## Computed density, degree of spin polarisation near the Fermi level, formation energy and volume per atom in crystals of four elements

The table below lists the density, degree of spin polarisation near the Fermi level, formation energy and volume per atom of 6 crystals of four elements. I calculated all values with LDA in VASP.

| crystal | structure | density (g/cm³) | degree of spin polarisation (%) | formation energy (eV/atom) | volume per atom (Å³) |
|---|---|---|---|---|---|
| La2AlFeO6 | P4/mmm | 7.24 | 57.0 | -3.27 | 10.477 |
| MnAlBi2O6 | P4/mmm | 9.36 | 59.0 | -2.02 | 10.575 |
| Lu2MnAlO6 | P4/mmm | 9.17 | 83.9 | -3.15 | 9.555 |
| Sc2MnAlO6 | P4/mmm | 4.76 | 73.5 | -2.87 | 9.350 |
| Y2MnAlO6 | P4/mmm | 6.00 | 80.0 | -3.23 | 9.848 |
| CoNiCuPt | Pmmm | 13.47 | 58.4 | 0.02 | 11.594 |

The highest degree of spin polarisation near the Fermi level in the table belongs to Lu2MnAlO6 (83.9 %), the lowest to La2AlFeO6 (57.0 %). Crystals with a larger volume per atom mostly have a lower degree of spin polarisation near the Fermi level. Compare MnAlBi2O6 with La2AlFeO6: with volume per atom values of 10.575 Å³ and 10.477 Å³, the volume per atom of MnAlBi2O6 is larger. Its degree of spin polarisation near the Fermi level, however, is higher, at 59.0 % against 57.0 %.

These results do not show that every crystal here can be made, and a few exist only on paper.